The formation energy and shear modulus of 15 crystals of space group Immm that contain silicon were calculated with SevenNet-l3i5 in SevenNet, and the results are collected in the following table.

| crystal | formation energy (eV/atom) | shear modulus (GPa) |
|---|---|---|
| SiGeSn2O8 | -1.7816 | 110.67 |
| HfSiSn2O8 | -2.2504 | 88.88 |
| Si3SnO8 | -2.2432 | 136.05 |
| NiPt2Si6 | -0.4313 | 18.76 |
| Co2Ni3Si10 | -0.4253 | 31.57 |
| Hf2SiGeO8 | -2.7185 | 115.62 |
| SiGe2SnO8 | -1.7901 | 111.43 |
| Si6GeSnO16 | -2.2948 | 158.53 |
| ZrCo2Si6 | -0.4668 | 49.56 |
| NiRu2Si6 | -0.4234 | 37.40 |
| Co2PtSi6 | -0.4768 | 30.07 |
| NiPd2Si6 | -0.2865 | 12.60 |
| Hf2SiSnO8 | -2.7458 | 97.98 |
| TiNbSi2 | -0.4332 | 21.66 |
| ZrHf2Si4SnO16 | -2.6511 | 124.77 |

Among these crystals, Si6GeSnO16 has the highest shear modulus (158.53 GPa) and NiPd2Si6 the lowest shear modulus (12.60 GPa). A higher shear modulus is, for most entries, accompanied by a lower formation energy. The trend does not hold for Si3SnO8 and Hf2SiSnO8. Although the shear modulus of Si3SnO8, 136.05 GPa, is higher than that of Hf2SiSnO8, 97.98 GPa, the formation energy of Si3SnO8 (-2.2432 eV/atom) is higher than that of Hf2SiSnO8 (-2.7458 eV/atom). NiRu2Si6 and TiNbSi2 form another such case. With 37.40 GPa, NiRu2Si6 has a higher shear modulus than TiNbSi2 with 21.66 GPa, but its formation energy is higher, at -0.4234 eV/atom against -0.4332 eV/atom. Averaged over the 8 crystals that contain oxygen, the shear modulus is 117.99 GPa. For the remaining crystals the mean is 28.80 GPa.